# Crystals of space group R-3 that contain sulfur: calculated volume per atom, lattice parameter c and density

For 8 crystals of space group R-3 that contain sulfur, the volume per atom, lattice parameter c and density given below were calculated with PBEsol using SIESTA. Unlike the other columns, the mean atomic mass comes directly from the formula, not from the calculations.

| crystal | mean atomic mass (u) | volume per atom (Å³) | c (Å) | density (g/cm³) |
|---|---|---|---|---|
| InMo6S8 | 63 | 17.99 | 11.2384 | 5.8 |
| CoNiS3 | 43 | 14.04 | 14.9816 | 5.1 |
| MgNi4S6 | 41 | 14.30 | 16.1245 | 4.8 |
| Ti3CoS6 | 39 | 15.73 | 16.5013 | 4.2 |
| Ti3NiS6 | 39 | 16.13 | 16.7237 | 4.1 |
| Ti3FeS6 | 39 | 15.60 | 16.4319 | 4.2 |
| Ti3MnS6 | 39 | 16.54 | 16.9769 | 3.9 |
| Ti3VS6 | 39 | 16.67 | 17.0905 | 3.9 |

Comparing any two crystals, the one with the higher density usually has the smaller lattice parameter c. The 5 crystals that contain titanium have a mean lattice parameter c of 16.7449 Å, the others one of 14.1148 Å.